Results table: minimum direct gaps of crystals of three elements

Below are 11 crystals of three elements with their minimum direct gaps, as calculated using GPAW 26.7.0 with RPBE. Structures used here had been relaxed beforehand with r2SCAN. The mean atomic mass is not a calculated result. It follows directly from the formula.

| crystal | structure | minimum direct gap (eV) | mean atomic mass (u) |
|---|---|---|---|
| AlInO3 | Cm | 1.968 | 37.96 |
| LuAlO3 | P6_3/mmc | 4.022 | 49.99 |
| CsCaBr3 | P6_3/mmc | 4.425 | 82.54 |
| CsCaBr3 | cubic perovskite | 5.000 | 82.54 |
| LuYO3 | P6_3/mmc | 3.269 | 62.37 |
| AlGaO3 | Cm | 3.523 | 28.94 |
| BaCd2P2 | P-3m1 | 0.844 | 84.82 |
| CsCdBr3 | P6_3/mmc | 3.128 | 97.01 |
| LuVS4 | I4_1/amd | 0.755 | 59.03 |
| CsLuS2 | R-3m | 2.902 | 93.00 |
| LuYO3 | P3m1 | 4.269 | 62.37 |

At the top of the minimum direct gap range sits CsCaBr3 (cubic perovskite) with 5.000 eV. At the bottom is LuVS4 with 0.755 eV. In this set, knowing the minimum direct gap of a crystal says little about its mean atomic mass. Splitting the table, the 3 crystals that contain bromine average 4.184 eV in minimum direct gap, while the remaining ones average 2.694 eV.